Crystals that contain aluminium: calculated longitudinal speed of sound, elastic constant C13, transverse speed of sound and density

Listed below are 12 crystals that contain aluminium with their longitudinal speed of sound, elastic constant C13, transverse speed of sound and density, all calculated with MACE-MPA-0+D3(BJ) in MACE.

```
crystal     structure  longitudinal speed of sound (km/s)  C13 (GPa)  transverse speed of sound (km/s)  density (g/cm³)
LuYAl2O6        P-3m1                                 7.0      148.4                              3.80             5.97
ScAlO3            R32                                 9.2      116.3                              5.08             3.93
AlInCdO4          R3m                                 5.8      113.3                              2.53             6.07
Sc2AlInO6          R3                                 7.8      110.2                              4.21             4.89
YAlO3             R-3                                 7.5      101.2                              3.87             4.80
Al4GaAs5          I-4                                 5.8       72.5                              2.97             4.02
Al3AsP2          P3m1                                 7.3       60.5                              3.73             2.88
AlGaBi2O6         R-3                                 5.1       51.8                              2.86             8.83
AlCd2CuTe4      I-42m                                 3.5       42.4                              1.62             5.54
AlAgTe2          P3m1                                 3.3       41.8                              1.16             6.15
AlGaIn2Se6      P-6m2                                 4.0       40.2                              1.68             5.45
Al4AsP3O16        I-4                                 4.4       13.7                              2.94             2.36
```

- Crystals with a higher elastic constant C13 mostly have a higher longitudinal speed of sound as well, though not without exceptions.
- For LuYAl2O6 (elastic constant C13 148.4 GPa, longitudinal speed of sound 7.0 km/s) and Sc2AlInO6 (elastic constant C13 110.2 GPa, longitudinal speed of sound 7.8 km/s), the tendency fails: the higher elastic constant C13 belongs to LuYAl2O6, yet its longitudinal speed of sound is lower.
- AlInCdO4 is another exception: its elastic constant C13 is higher than that of Al3AsP2 (113.3 GPa vs. 60.5 GPa), yet its longitudinal speed of sound is lower (5.8 km/s vs. 7.3 km/s).
- Mean elastic constant C13: 93.6 GPa for the 7 crystals that contain oxygen, 51.5 GPa for the others.
- LuYAl2O6 has the highest elastic constant C13 in the table, at 148.4 GPa, and Al4AsP3O16 the lowest, at 13.7 GPa.

Calculations like these say nothing about whether all the crystals can be made. Some of them exist only on paper.